Calculated values of the outward shift of the neighbours and density of states near the Fermi level for 15 zirconium vacancies are collected in the table. The calculations used PBEsol in the unnamed plane-wave code.

```
crystal      crystal structure                                                      defect  mean outward shift of neighbours (Å)  DOS within 0.4 eV of the Fermi level (states/eV per atom)
Zr6ZnSb2                 P-62m                 Zr vacancy (11-fold site), cell of 26 atoms                                −0.032                                                      0.904
Zr2Sb                   I4/mmm                  Zr vacancy (8-fold site), cell of 29 atoms                                −0.128                                                      0.749
ZrTiN                     Cmmm                                Zr vacancy, cell of 23 atoms                                 0.033                                                      0.639
ZrTiH2                    Pmmm                                Zr vacancy, cell of 31 atoms                                −0.214                                                      0.617
Zr2TaGe2                P4/mbm                                Zr vacancy, cell of 39 atoms                                −0.110                                                      0.542
Zr3TiPt4Si4                 Pm  Zr vacancy (next to 6 Pt, 5 Si and 4 Zr), cell of 23 atoms                                −0.029                                                      0.510
ZrTiSi2                 Pmc2_1                                Zr vacancy, cell of 31 atoms                                −0.129                                                      0.464
Zr2WSi2                 P4/mbm                                Zr vacancy, cell of 29 atoms                                −0.144                                                      0.459
Zr2PtIr3Si4              P-4m2                                Zr vacancy, cell of 29 atoms                                −0.001                                                      0.440
Zr2HfTiSi4                  Pm                  Zr vacancy (site 1 of 2), cell of 31 atoms                                −0.100                                                      0.423
Zr2Ti3N5                  R-3m                                Zr vacancy, cell of 39 atoms                                 0.051                                                      0.349
ZrHfTi2N4                 C2/m                                Zr vacancy, cell of 31 atoms                                 0.038                                                      0.322
Zr3Hf2VN6                   C2                  Zr vacancy (site 1 of 3), cell of 35 atoms                                 0.051                                                      0.318
Zr3HfNb2N6               P-6m2                  Zr vacancy (site 1 of 2), cell of 47 atoms                                 0.061                                                      0.287
Zr5HfN6                   C2/m                  Zr vacancy (site 2 of 3), cell of 23 atoms                                 0.087                                                      0.258
```

- On the whole, the density of states near the Fermi level is lower where the outward shift of the neighbours is larger.
- The tendency does not hold for the Zr vacancy in Zr6ZnSb2 and the Zr vacancy in Zr2WSi2: the Zr vacancy in Zr6ZnSb2 has the larger outward shift of the neighbours, −0.032 Å against −0.144 Å, but a higher density of states near the Fermi level, 0.904 states/eV per atom against 0.459 states/eV per atom.
- Take the Zr vacancy in Zr2Sb (outward shift of the neighbours −0.128 Å, density of states near the Fermi level 0.749 states/eV per atom) and the Zr vacancy in ZrTiSi2 (outward shift of the neighbours −0.129 Å, density of states near the Fermi level 0.464 states/eV per atom): nearly the same outward shift of the neighbours, but clearly different density of states near the Fermi level.